# Density and heat capacity at 300 K for a set of crystals that contain copper

Calculations with PBEsol in VASP give the density and heat capacity at 300 K of the 6 crystals that contain copper listed here.

| crystal | structure | density (g/cm³) | isobaric heat capacity at 300 K (J/(K·mol of atoms)) |
|---|---|---|---|
| CaCu2Si2 | I4/mmm | 4.70 | 23.2 |
| SrCu2Si2 | I4/mmm | 5.33 | 23.7 |
| Al2CuIr | P4/mmm | 9.78 | 23.3 |
| CuAuSn | I4/mmm | 11.83 | 25.7 |
| NiCu2Hg | P4/mmm | 12.15 | 24.9 |
| CuIr3 | Cu3Au type | 19.54 | 25.5 |

The highest density in the table belongs to CuIr3 (19.54 g/cm³), the lowest to CaCu2Si2 (4.70 g/cm³). Crystals with a higher heat capacity at 300 K tend to have a higher density as well. SrCu2Si2 and Al2CuIr go against this tendency. The heat capacity at 300 K of SrCu2Si2 is higher (23.7 J/(K·mol of atoms) against 23.3 J/(K·mol of atoms)), while its density is lower: 5.33 g/cm³ against 9.78 g/cm³.